Germanium-doped crystals: distance to the site's neighbours, density of states near the Fermi level and change in volume per atom

In this exercise we look at 16 germanium-doped crystals. For each one, the distance to the site's neighbours, density of states near the Fermi level and change in volume per atom were calculated with PBEsol, using the unnamed code.

```
crystal    crystal structure                      defect  mean distance to neighbours (Å)  DOS within 0.4 eV of the Fermi level (states/eV per atom)  change in volume (%)
SrRuP2O8                C2/m  Ge-doped, cell of 36 atoms                            1.763                                                        0.2                 1.444
Al2CuO4               spinel  Ge-doped, cell of 28 atoms                            1.913                                                        0.5                 1.241
HfCoNiSi2               C2/m  Ge-doped, cell of 30 atoms                            2.299                                                        0.6                 0.647
Fe2Si                 I4/mmm  Ge-doped, cell of 27 atoms                            2.386                                                        0.9                 0.960
GaFeCo2              Heusler  Ge-doped, cell of 32 atoms                            2.424                                                        0.5                 0.124
BaCu6As2              P4/mmm  Ge-doped, cell of 36 atoms                            2.438                                                        0.3                 0.150
Mg2Pd3Si                R-3m  Ge-doped, cell of 24 atoms                            2.498                                                        0.3                 0.860
FeNi3             Cu3Au type  Ge-doped, cell of 32 atoms                            2.502                                                        0.9                 1.035
NiPt3Si4                  Pm  Ge-doped, cell of 32 atoms                            2.511                                                        0.3                 0.579
TaNbP2                    Cm  Ge-doped, cell of 36 atoms                            2.574                                                        0.3                 0.600
Ga7Pt3                 Im-3m  Ge-doped, cell of 40 atoms                            2.582                                                        0.2                 0.093
TiSi                    Pnma  Ge-doped, cell of 32 atoms                            2.589                                                        0.4                 0.464
Co3RuSi4                  R3  Ge-doped, cell of 32 atoms                            2.614                                                        0.5                 0.705
In2Pt           antifluorite  Ge-doped, cell of 24 atoms                            2.639                                                        0.4                -1.078
HfTiSi2               Pmn2_1  Ge-doped, cell of 32 atoms                            2.648                                                        0.3                 0.431
Ti5Sn3              P6_3/mcm  Ge-doped, cell of 32 atoms                            2.800                                                        0.9                -1.214
```

In most rows, the distance to the site's neighbours is smaller when the change in volume per atom is larger. This is a tendency rather than a strict rule. A departure from this is found for Ge-doped Co3RuSi4 and Ge-doped GaFeCo2. Although the change in volume per atom of Ge-doped Co3RuSi4 is larger (0.705 % versus 0.124 %), its distance to the site's neighbours is larger (2.614 Å versus 2.424 Å). Of all the crystals listed, Ge-doped SrRuP2O8 has the largest change in volume per atom, 1.444 %, while Ge-doped Ti5Sn3 has the smallest, -1.214 %.